Below are the density of states near the Fermi level and volume per atom of 12 crystals of space group P6_3/mmc. All values come from calculations with LDA in GPAW.

```
crystal,DOS within 0.2 eV of the Fermi level (states/eV per atom),volume per atom (Å³)
Sn,0.047,33.5
AgSiB,0.147,13.4
Ag,0.268,16.0
Nb2PC,0.314,13.1
WMoN2,0.339,9.7
Al,0.398,15.9
Tl3Pb,0.491,27.5
MnGaPt,0.530,13.8
InNi2,0.635,12.9
TaS2,0.751,18.4
NbS2,0.832,17.5
TaTe2,0.922,25.1
```

The largest volume per atom in the table belongs to Sn (33.5 Å³), the smallest to WMoN2 (9.7 Å³). In this table, the volume per atom and the density of states near the Fermi level show no clear relation.